# Calculated distance to the site's neighbours, change in volume per atom and maximum atomic spin moment of iron-doped crystals that contain sulfur

Calculations with r2SCAN+rVV10 in VASP gave the distance to the site's neighbours, change in volume per atom and maximum atomic spin moment shown below for 6 iron-doped crystals that contain sulfur.

| crystal | crystal structure | defect | mean distance to neighbours (Å) | change in volume (%) | max. spin moment of an atom (μB) |
|---|---|---|---|---|---|
| Mo2Te2SeS | P3m1 | Fe-doped, cell of 24 atoms | 2.6491 | -0.38 | 2.6 |
| Pt2Se3S | P3m1 | Fe-doped, cell of 24 atoms | 2.3838 | -3.57 | 1.3 |
| VPtS4 | P-3m1 | Fe-doped, cell of 24 atoms | 2.2814 | -1.88 | 1.9 |
| HfSnS4 | P-3m1 | Fe-doped, cell of 24 atoms | 2.3860 | -2.69 | 2.2 |
| W2Mo2Se7S | P3m1 | Fe-doped, cell of 36 atoms | 2.5139 | -0.09 | 2.9 |
| NbMoSe3S | P3m1 | Fe-doped, cell of 36 atoms | 2.4666 | -0.70 | 2.2 |

The extremes of distance to the site's neighbours are 2.6491 Å for Fe-doped Mo2Te2SeS and 2.2814 Å for Fe-doped VPtS4. Most crystals with a larger distance to the site's neighbours also show a larger maximum atomic spin moment.

The tendency does not hold for Fe-doped Mo2Te2SeS and Fe-doped W2Mo2Se7S. Although Fe-doped Mo2Te2SeS has the larger distance to the site's neighbours, 2.6491 Å against 2.5139 Å, its maximum atomic spin moment of 2.6 μB is smaller than the 2.9 μB of Fe-doped W2Mo2Se7S. The 3 crystals that contain molybdenum have a mean distance to the site's neighbours of 2.5432 Å. The others average 2.3504 Å. Fe-doped Pt2Se3S and Fe-doped HfSnS4 have nearly the same distance to the site's neighbours (2.3838 Å and 2.3860 Å) but clearly different maximum atomic spin moments (1.3 μB and 2.2 μB).